## Calculated values of formation energy and band gap for crystals that contain hydrogen

The following table contains the calculated formation energy and band gap for 16 crystals that contain hydrogen. All values were obtained with PBEsol in Quantum ESPRESSO.

```
crystal            structure  formation energy (eV/atom)  band gap (eV)
BaLiH3      cubic perovskite                     -0.5753            2.1
Ca8Sb4H2O             I4/mmm                     -1.2874            0.7
NaCaSiHO4               P2_1                     -2.5217            4.6
SiPbH8                  Amm2                      0.2674            0.0
NaHO                  P2_1/m                     -1.3554            3.0
Hf2HC                   R-3m                     -0.7496            0.0
RbScH4                 I-4m2                     -0.1609            0.5
GeH4                    Cmcm                      0.2660            0.0
ScHF2                 P4/mmm                     -2.7473            2.9
FeCuH4                  Cmmm                      0.1689            0.0
SrMgFeH6               F-43m                     -0.4157            1.4
LaYH2O4                  P-1                     -2.6884            3.9
ZnBe2H6                 C222                      0.0316            4.9
Li2TeH2O                  Pm                     -0.9458            0.3
Ag2PdH4               I4/mmm                      0.1194            0.0
Li3Ag3H5Br              P3m1                     -0.1133            0.0
```

Of the crystals in the table, SiPbH8 had the highest formation energy (0.2674 eV/atom) and ScHF2 the lowest formation energy (-2.7473 eV/atom). A tendency was seen for the band gap to be smaller in crystals with a higher formation energy. Compared with Ca8Sb4H2O, ZnBe2H6 had a higher formation energy (0.0316 eV/atom against -1.2874 eV/atom) but a larger band gap (4.9 eV against 0.7 eV), contrary to the trend. Averaged over the 5 crystals that contain oxygen, the formation energy was -1.7597 eV/atom, whereas the average over the rest was -0.3553 eV/atom. It should be kept in mind that PBEsol tends to give band gaps below the measured values. Not all of the crystals considered here are known to be accessible in practice, since some exist only on paper, and calculations of this kind do not settle the question.